A table of 14 films that contain barium is given below, with the band gap, surface energy and electron affinity of each. These quantities were computed with PBE, and Quantum ESPRESSO 7.5 was used for the calculations.

\begin{tabular}{lrrrrr}
\hline
crystal & crystal structure & film & band gap (eV) & surface energy (J/m²) & electron affinity (eV) \\
\hline
BaGaCuP2(100) & I-4m2 & 4.0 Å & 0.47 & 0.577 & 3.372 \\
Ba2S3(110) & I4\_1md & 8.6 Å & 2.15 & 0.371 & 1.992 \\
BaCl2(110) & fluorite & 12.9 Å & 4.72 & 0.250 & 1.388 \\
Ba3SrBi2(100) & Immm & 10.6 Å & 0.17 & 0.331 & 2.250 \\
BaCa2F6(010) & Immm & 8.7 Å & 5.07 & 0.822 & 2.056 \\
BaSeO4(100) & Pnma & 9.2 Å & 3.57 & 0.422 & 2.184 \\
BaAgO2(001) & Cmcm & 8.7 Å & 0.91 & 0.373 & 3.313 \\
BaSrH4(101) & P4/mmm & 3.5 Å & 2.54 & 0.299 & 1.849 \\
BaSrO2(11-20) & R-3m & 7.6 Å & 1.69 & 0.771 & 1.257 \\
BaSrF4(11-20) & R-3m & 6.5 Å & 5.16 & 0.453 & 1.014 \\
BaMg2P2(11-20) & P-3m1 & 13.2 Å & 1.46 & 0.722 & 2.609 \\
Ba2PbO4(001) & I4/mmm & 13.4 Å & 1.43 & 0.537 & 2.599 \\
BaLaGaO4(100) & I4mm & 9.9 Å & 2.09 & 0.817 & 2.277 \\
Ba2TiO4(001) & I4/mmm & 6.7 Å & 1.89 & 0.344 & 1.422 \\
\hline
\end{tabular}

As a rule, crystals with a larger band gap are seen to have a smaller electron affinity, although there are exceptions. An exception to this tendency is formed by BaCa2F6(010) and BaSrO2(11-20). The band gap of BaCa2F6(010) is larger (5.07 eV against 1.69 eV), yet its electron affinity (2.056 eV) is larger than that of BaSrO2(11-20) (1.257 eV). Another exception is seen when BaSeO4(100) is compared with Ba2TiO4(001). Although the band gap of BaSeO4(100) is larger (3.57 eV versus 1.89 eV), the electron affinity of BaSeO4(100) is larger, with 2.184 eV against 1.422 eV. The largest band gap in the table is found for BaSrF4(11-20) (5.16 eV), and the smallest band gap for Ba3SrBi2(100) (0.17 eV). BaCa2F6(010) and BaSrF4(11-20) have nearly the same band gap, 5.07 eV and 5.16 eV, but clearly different values of electron affinity: 2.056 eV for BaCa2F6(010) and 1.014 eV for BaSrF4(11-20).